Below you will find 6 crystals that contain aluminium, together with their Fermi velocity and mean nearest-neighbour distance. These numbers were calculated using CP2K 2026.2 and LDA.

```
crystal               mean Fermi velocity (×10⁵ m/s)  mean nearest-neighbour distance (Å)
Al2Mo (antifluorite)                           3.584                               2.5786
Ti2AlMo (Heusler)                              3.258                               2.6937
AlFe2Si (Heusler)                              3.360                               2.3781
AlCu (R-3m)                                    9.648                               2.5512
TiAl3 (Cu3Au type)                             5.412                               2.7563
AlSbP2 (P-4m2)                                 5.349                               2.4314
```

Of the crystals in the table, TiAl3 has the largest mean nearest-neighbour distance, at 2.7563 Å, and AlFe2Si has the smallest, at 2.3781 Å. For these crystals, the Fermi velocity and the mean nearest-neighbour distance do not appear to be related in any clear way.